**Fermi velocities of crystals that contain silicon**

This table covers 14 crystals that contain silicon. The columns give Fermi velocities, calculated with r2SCAN in VASP 6.6.1. The structures used here come from a relaxation with PBE. That step came first. The mean atomic mass is not a calculated result. It follows from the formula.

| crystal | mean Fermi velocity (×10⁵ m/s) | mean atomic mass (u) |
|---|---|---|
| SiSn2C (R3m) | 4.0 | 69 |
| SiGe (I-4m2) | 13.7 | 50 |
| Si2GeC (R3m) | 6.2 | 35 |
| TaAlSiC (R3m) | 6.7 | 62 |
| SiGe2C (Pmm2) | 9.5 | 46 |
| SiSn (P-3m1) | 4.6 | 73 |
| Mn3Si (Fm-3m) | 2.2 | 48 |
| CoNiSi2 (Pmm2) | 5.2 | 43 |
| CoNiSi2 (P4/mmm) | 4.2 | 43 |
| Ni2SiGe (P4/mmm) | 5.3 | 55 |
| NiPdSiGe (Pmm2) | 6.5 | 66 |
| RuSi2 (fluorite) | 6.0 | 52 |
| MoSiC2 (R3m) | 3.2 | 37 |
| TiSiGe (Imm2) | 6.3 | 50 |

SiGe has the highest Fermi velocity in the table, 13.7 ×10⁵ m/s. The lowest Fermi velocity belongs to Mn3Si, with 2.2 ×10⁵ m/s. Sorting by mean atomic mass gives no clear order in the Fermi velocity. For the 6 crystals that contain germanium, the Fermi velocity averages 7.9 ×10⁵ m/s. For the remaining crystals it averages 4.5 ×10⁵ m/s.